Using HSE06 in the unnamed code, we computed the substitution energy, distance to the site's neighbours and maximum gap near the Fermi level of 12 point defects in crystals that contain nitrogen. The table summarizes what came out.

| crystal | crystal structure | defect | substitution energy (eV) | mean distance to neighbours (Å) | max. gap near the Fermi level (eV) |
|---|---|---|---|---|---|
| Hf3N4 | I-43d | Pd-doped, cell of 28 atoms | 8.86 | 2.366 | 0.540 |
| Si3N4 | P6_3/m | Ir-doped, cell of 42 atoms | 7.66 | 1.959 | 1.743 |
| TaNO | C2/m | Na-doped, cell of 48 atoms | 7.21 | 2.532 | 2.451 |
| Ge3N4 | P6_3/m | Se-doped, cell of 42 atoms | 5.86 | 1.965 | 2.278 |
| ZnAlNO | Pca2_1 | C-doped, cell of 32 atoms | 4.70 | 1.969 | 1.715 |
| CuPN2 | I-42d | Se-doped, cell of 40 atoms | 4.34 | 2.204 | 1.183 |
| Si2CN4 | Aea2 | Sn-doped, cell of 28 atoms | 4.31 | 1.867 | 3.283 |
| SiGe4SnN8 | I-4 | In-doped, cell of 28 atoms | 2.26 | 2.097 | 1.324 |
| ZnGaNO | Pca2_1 | As-doped, cell of 32 atoms | 2.25 | 2.300 | 2.087 |
| ZnCN2 | I-42d | Cd-doped, cell of 48 atoms | 0.81 | 2.214 | 4.666 |
| BaHfN2 | P4/nmm | Ti-doped, cell of 32 atoms | 0.20 | 2.056 | 2.250 |
| Zn3N2 | Ia-3 | P-doped, cell of 40 atoms | −0.10 | 2.374 | 0.831 |

Knowing the distance to the site's neighbours of a crystal in this set does not tell you much about its substitution energy. The mean substitution energy is 1.92 eV among the 4 crystals that contain zinc and 5.09 eV among those that do not. Compare Pd-doped Hf3N4 (distance to the site's neighbours 2.366 Å) with P-doped Zn3N2 (distance to the site's neighbours 2.374 Å). The distance to the site's neighbours is nearly the same, yet the substitution energy is 8.86 eV in one case and −0.10 eV in the other. The substitution energy spans a range from −0.10 eV for P-doped Zn3N2 up to 8.86 eV for Pd-doped Hf3N4.

The pure elements serve as the source and sink for exchanged atoms, and all defects are neutral.